**Calculated minimum direct gaps for crystals that contain antimony**

The table below lists minimum direct gaps for 8 crystals that contain antimony, calculated with TPSS in VASP 6.6.1. Before these calculations, all structures were relaxed with PBE. The mean atomic mass column comes from the formulas, not from the calculations.

| crystal | structure | mean atomic mass (u) | minimum direct gap (eV) |
|---|---|---|---|
| Li16Sb2N8O | R-3 | 17.87 | 2.407 |
| Al5SbAs3P | Imm2 | 51.24 | 1.215 |
| AlSb | wurtzite | 74.37 | 1.104 |
| Al3Sb2As | P-4m2 | 66.56 | 0.884 |
| Al2GaIn2Sb5 | Imm2 | 96.21 | 0.262 |
| Sb4Te3Se3 | C2/m | 110.68 | 0.258 |
| Al3Ga2SbAs4 | R3m | 64.18 | 0.223 |
| TlSbTe2 | R-3m | 145.34 | 0.204 |

There is a tendency for the minimum direct gap to go down as the mean atomic mass goes up, with some exceptions. For AlSb and Al3Ga2SbAs4 the order is different: AlSb has the higher mean atomic mass (74.37 u versus 64.18 u), while its minimum direct gap (1.104 eV) is larger than that of Al3Ga2SbAs4 (0.223 eV). Li16Sb2N8O has the largest minimum direct gap here, at 2.407 eV, and TlSbTe2 the smallest, at 0.204 eV.